## Crystals that contain oxygen: Fermi velocity and density of states near the Fermi level

For 6 crystals that contain oxygen, the Fermi velocity and density of states near the Fermi level were calculated in SIESTA 5.4.2 with LDA. The results are tabulated here. Structures: relaxed with PBE+D3(BJ) before these calculations. The mean atomic mass requires no calculation beyond the formula.

```
crystal,structure,mean Fermi velocity (×10⁵ m/s),DOS within 0.2 eV of the Fermi level (states/eV per atom),mean atomic mass (u)
InCuO2,P4mm,5.84,0.286,53
MgCuO2,Amm2,3.39,0.407,30
Ca2O,R-3m,2.45,0.514,32
CuScO2,P4/mmm,5.29,0.283,35
GaCuO2,P4mm,5.44,0.333,41
VAuO2,R-3m,2.87,0.483,70
```

In most cases, the Fermi velocity is lower where the density of states near the Fermi level is higher. Compare InCuO2 and CuScO2: density of states near the Fermi level 0.286 states/eV per atom against 0.283 states/eV per atom, Fermi velocity 5.84 ×10⁵ m/s against 5.29 ×10⁵ m/s. Despite the higher density of states near the Fermi level, InCuO2 has the higher Fermi velocity.